Below are the work function and density of states near the Fermi level of 10 sheets that contain selenium, each calculated with r2SCAN using the unnamed plane-wave code. The geometries come from an earlier relaxation with PBE+D3(BJ).

| crystal | form | work function (eV) | DOS within 0.2 eV of the Fermi level (states/eV per atom) |
|---|---|---|---|
| ZrSnSe4 | 2 layers | 6.085 | 0.164 |
| ZrTeSe | single layer | 4.926 | 0.190 |
| TiSe2 | 2 layers | 5.478 | 0.226 |
| Bi3Se4 | single layer | 4.567 | 0.347 |
| ReWSe4 | single layer | 4.438 | 0.357 |
| TaSnSe4 | 3 layers | 5.401 | 0.384 |
| ReMoSe4 | single layer | 4.474 | 0.408 |
| VSe2 | single layer | 5.006 | 0.433 |
| TaMoSe4 | 3 layers | 5.622 | 0.538 |
| NbMoSe4 | 2 layers | 5.673 | 0.565 |

Of all entries, NbMoSe4 shows the highest density of states near the Fermi level, 0.565 states/eV per atom. At the other end is ZrSnSe4, with 0.164 states/eV per atom. Sorting by work function does not bring the density of states near the Fermi level into any recognisable order. The crystals that contain molybdenum, 3 in number, average 0.504 states/eV per atom in density of states near the Fermi level, while the rest average 0.300 states/eV per atom.